## A table of density of states near the Fermi level, degree of spin polarisation near the Fermi level and maximum atomic spin moment for crystals of three elements

Calculations with PBEsol in VASP provide the density of states near the Fermi level, degree of spin polarisation near the Fermi level and maximum atomic spin moment of the 8 crystals of three elements gathered in the table below.

```
crystal,structure,DOS within 0.2 eV of the Fermi level (states/eV per atom),degree of spin polarisation (%),max. spin moment of an atom (μB)
MnAlCd2,Heusler,0.6,40.5,3.516
MnPdTe2,P-3m1,0.5,13.4,3.494
MnCoPb,half-Heusler,1.0,49.1,3.393
MnCoTe2,Pmma,0.9,0.8,2.626
LaLuFe4,F-43m,1.0,39.3,2.044
CoNi2Pt3,P4/mmm,1.4,48.7,1.878
CaCoO3,cubic perovskite,0.7,76.6,1.770
Fe3ReN,Pm-3m,1.4,46.5,1.278
```

A tendency can be seen between the two properties, in that a higher density of states near the Fermi level usually comes with a smaller maximum atomic spin moment. The tendency does not hold everywhere. Compared with CaCoO3, MnCoPb has the higher density of states near the Fermi level (1.0 states/eV per atom against 0.7 states/eV per atom) but a maximum atomic spin moment that is larger, 3.393 μB against 1.770 μB. Averaged over the 4 crystals that contain manganese, the density of states near the Fermi level comes to 0.8 states/eV per atom, compared with 1.1 states/eV per atom for the remainder.